Here are 9 crystals that contain oxygen with their band gaps, calculated with LDA using Quantum ESPRESSO. The crystal structures were relaxed with PBEsol before these calculations. Keep in mind that the mean atomic mass comes from the formula, not from the calculations. One caveat: calculations like these can't show that every crystal here can be made, and some exist only on paper.

| crystal | band gap (eV) | mean atomic mass (u) |
|---|---|---|
| ZrSnPb2O6 (Pmm2) | 2.3 | 72.03 |
| ZrHfO4 (I4_1/a) | 4.2 | 55.62 |
| CaPbSb4O12 (P-31m) | 2.3 | 51.46 |
| Sr2RhO4 (I4/mmm) | 0.0 | 48.88 |
| HfTiO4 (P2_12_12) | 2.7 | 48.39 |
| NbSbO4 (P4/mmm) | 0.0 | 46.44 |
| SiGeSn2O8 (C2) | 2.6 | 38.84 |
| Ga2O3 (C2/m) | 2.2 | 37.49 |
| NaNO3 (R-3c) | 2.9 | 17.00 |

Although Sr2RhO4 and HfTiO4 are nearly matched in mean atomic mass (48.88 u and 48.39 u), their band gap is quite different, 0.0 eV for Sr2RhO4 and 2.7 eV for HfTiO4. I can't see any clear relation between the mean atomic mass and the band gap in this table.